### Net spin moments per atom of crystals of four elements

Calculations with r2SCAN in VASP 6.6.1 gave the net spin moments per atom of the 7 crystals of four elements listed here. The geometries used here came from an earlier relaxation with PBE. The column of mean atomic masses was obtained from the formulas, not from the calculations.

```
crystal     structure  net moment per atom (μB)  mean atomic mass (u)
CeTi2Sn2Sb       P4mm                     0.548                 99.17
TaFePb2O6       Fm-3m                     0.500                 74.72
ZrCrAgS4         P2/m                     0.429                 54.19
La2MgMoO6         R-3                     0.200                 49.41
Sr2ZrRuO6        C2/m                     0.200                 46.35
Sc2TiBiO6         R32                     0.102                 44.28
MgCr4FeO8        Imm2                     0.286                 29.72
```

The net spin moment per atom ranged from 0.102 μB for Sc2TiBiO6 to 0.548 μB for CeTi2Sn2Sb. Crystals with a higher mean atomic mass tended to have a larger net spin moment per atom as well. An exception was La2MgMoO6: its mean atomic mass of 49.41 u was higher than the 29.72 u of MgCr4FeO8, yet its net spin moment per atom, 0.200 μB, was smaller than that of MgCr4FeO8, 0.286 μB.